Tellurium vacancies in crystals that contain selenium: gap between filled and empty levels and outward shift of the neighbours

Here are 6 tellurium vacancies in crystals that contain selenium, and for each one we've got the gap between filled and empty levels and outward shift of the neighbours, computed with rev-vdW-DF2 using VASP 6.6.1.

<table>
<tr><th>crystal</th><th>crystal structure</th><th>defect</th><th>gap between filled and empty levels (eV)</th><th>mean outward shift of neighbours (Å)</th></tr>
<tr><td>Ga7InTe3Se5</td><td>P3m1</td><td>Te vacancy (site 3 of 3), cell of 47 atoms</td><td>0.32</td><td>-0.4</td></tr>
<tr><td>Mo4Te6SeS</td><td>P3m1</td><td>Te vacancy (site 3 of 6), cell of 35 atoms</td><td>0.00</td><td>0.0</td></tr>
<tr><td>Ge2TeSe</td><td>R3m</td><td>Te vacancy, cell of 27 atoms</td><td>0.12</td><td>-0.2</td></tr>
<tr><td>W3MoTe4Se4</td><td>P3m1</td><td>Te vacancy (site 4 of 4), cell of 35 atoms</td><td>0.00</td><td>0.0</td></tr>
<tr><td>MoTeSe</td><td>Cm</td><td>Te vacancy (site 4 of 4), cell of 23 atoms</td><td>0.00</td><td>-0.1</td></tr>
<tr><td>W2Mo2Te5Se3</td><td>P3m1</td><td>Te vacancy (site 5 of 5), cell of 35 atoms</td><td>0.53</td><td>-0.2</td></tr>
</table>

Outward shift of the neighbours and gap between filled and empty levels mostly pull in opposite directions in this table. One exception is the Te vacancy in W2Mo2Te5Se3 against the Te vacancy in Ga7InTe3Se5: the Te vacancy in W2Mo2Te5Se3 has the larger outward shift of the neighbours (-0.2 Å versus -0.4 Å), but its gap between filled and empty levels is larger, 0.53 eV versus 0.32 eV.